Surface energy, electron affinity, ionisation energy and minimum direct gap for a set of films with (11-20) faces that contain phosphorus

The table below lists the surface energy, electron affinity, ionisation energy and minimum direct gap of 14 films with (11-20) faces that contain phosphorus, all calculated at the PBEsol level with Quantum ESPRESSO.

| crystal | crystal structure | film | surface energy (J/m²) | electron affinity (eV) | ionisation energy (eV) | minimum direct gap (eV) |
|---|---|---|---|---|---|---|
| AlP(11-20) | wurtzite | 5.8 Å | 0.972 | 4.56 | 5.79 | 1.5 |
| BeSiP2(11-20) | R3m | 7.2 Å | 1.060 | 5.06 | 5.50 | 0.9 |
| Al2AsP(11-20) | R3m | 13.8 Å | 0.888 | 4.67 | 5.47 | 1.2 |
| AlGaIn3P5(11-20) | R3m | 8.1 Å | 0.713 | 4.10 | 5.40 | 1.6 |
| GaInP2(11-20) | R3m | 8.0 Å | 0.699 | 4.06 | 5.32 | 1.6 |
| AlBPN(11-20) | R3m | 6.3 Å | 1.634 | 3.96 | 5.27 | 1.6 |
| GaInAsP(11-20) | R3m | 6.1 Å | 0.629 | 4.79 | 5.12 | 0.6 |
| MgZn2P2(11-20) | P-3m1 | 3.9 Å | 0.777 | 3.65 | 5.10 | 1.5 |
| In5SbP4(11-20) | R3m | 6.4 Å | 0.613 | 4.62 | 5.09 | 0.5 |
| Ga2In3As3P2(11-20) | R3m | 8.3 Å | 0.612 | 3.96 | 5.08 | 1.2 |
| GaTlAsP(11-20) | R3m | 6.2 Å | 0.581 | 4.65 | 5.06 | 0.5 |
| GaIn2As2P(11-20) | P3m1 | 8.3 Å | 0.590 | 3.96 | 5.04 | 1.1 |
| GaIn4As4P(11-20) | R3m | 8.4 Å | 0.550 | 4.01 | 5.00 | 1.0 |
| In5SbAs3P(11-20) | R3m | 6.5 Å | 0.542 | 4.55 | 4.91 | 0.6 |

In most cases, the crystal with the higher ionisation energy of a given pair is also the one with the higher surface energy. The tendency does not hold for Al2AsP(11-20) and AlBPN(11-20). Although the ionisation energy of Al2AsP(11-20) is higher (5.47 eV as against 5.27 eV), its surface energy of 0.888 J/m² is lower than the 1.634 J/m² of AlBPN(11-20). The extremes of surface energy are found in AlBPN(11-20) (1.634 J/m²) and In5SbAs3P(11-20) (0.542 J/m²). Those crystals that contain aluminium, 4 in number, average 1.052 J/m² in surface energy, whereas the rest average 0.665 J/m².